Young's modulus, elastic constant C44 and elastic constant C33 for a set of crystals that contain zinc

For 10 crystals that contain zinc, the Young's modulus, elastic constant C44 and elastic constant C33 were calculated with SevenNet-l3i5, using SevenNet 0.13.0, and are given below.

| crystal | structure | Young's modulus (GPa) | C44 (GPa) | C33 (GPa) |
|---|---|---|---|---|
| HfZnIn2O6 | R-3 | 138.65 | 49 | 192 |
| ZnSnO3 | R32 | 131.60 | 45 | 228 |
| MnZn2Cu | P4/mmm | 88.14 | 44 | 136 |
| Zn2SeS | P4/mmm | 85.20 | 41 | 111 |
| ZnF2 | rutile | 88.01 | 31 | 180 |
| Zn3Si2GeP6 | P31m | 66.02 | 25 | 127 |
| Zn5Hg2TeS6 | R3m | 49.25 | 16 | 106 |
| TiZnSeC | R3m | 43.15 | 15 | 71 |
| LaZnSbO | P4/nmm | 45.89 | 12 | 62 |
| ZnCdCuO3 | P3m1 | 50.24 | 12 | 157 |

Where the elastic constant C44 was higher, the Young's modulus was usually higher too. One counterexample was TiZnSeC, whose elastic constant C44 of 15 GPa was higher than that of ZnCdCuO3, at 12 GPa. Its Young's modulus, 43.15 GPa, was nevertheless lower than the 50.24 GPa found for ZnCdCuO3.